Calculated mean nearest-neighbour distance, formation energy and Debye temperature of crystals that contain oxygen

Calculated values of mean nearest-neighbour distance, formation energy and Debye temperature are given below for 10 crystals that contain oxygen. All were obtained with PBE+D3(BJ) in the unnamed plane-wave code.

| crystal | mean nearest-neighbour distance (Å) | formation energy (eV/atom) | elastic Debye temperature (K) |
|---|---|---|---|
| CuBiO2 (P4mm) | 2.1205 | −0.7033 | 212 |
| CsRb5O6 (Imm2) | 2.1718 | −1.0943 | 183 |
| CdBiBrO2 (P2_1/m) | 2.2954 | −1.2156 | 190 |
| Cd2Bi2BrClO4 (Pm) | 2.2753 | −1.2383 | 197 |
| ZnCdSn2O6 (R3) | 2.0714 | −1.5186 | 361 |
| YBiS2O (P4/nmm) | 2.4634 | −1.8542 | 279 |
| SiPbO3 (Cmcm) | 1.9598 | −1.8572 | 446 |
| Mg2SiSnO6 (R3) | 1.8854 | −2.4516 | 683 |
| Ba2NbAlO6 (Fm-3m) | 2.1465 | −3.0302 | 561 |
| Ba2ScNbO6 (Fm-3m) | 2.1956 | −3.2116 | 545 |

Crystals with a higher Debye temperature tend to have a lower formation energy, though not without exceptions. The tendency does not hold for CuBiO2 compared with CdBiBrO2. With Debye temperature values of 212 K and 190 K, their formation energies are −0.7033 eV/atom and −1.2156 eV/atom, so the formation energy of CuBiO2 is higher. The highest Debye temperature in the table is found for Mg2SiSnO6 (683 K), the lowest for CsRb5O6 (183 K). The 4 crystals that contain bismuth have a mean Debye temperature of 220 K, the others one of 463 K.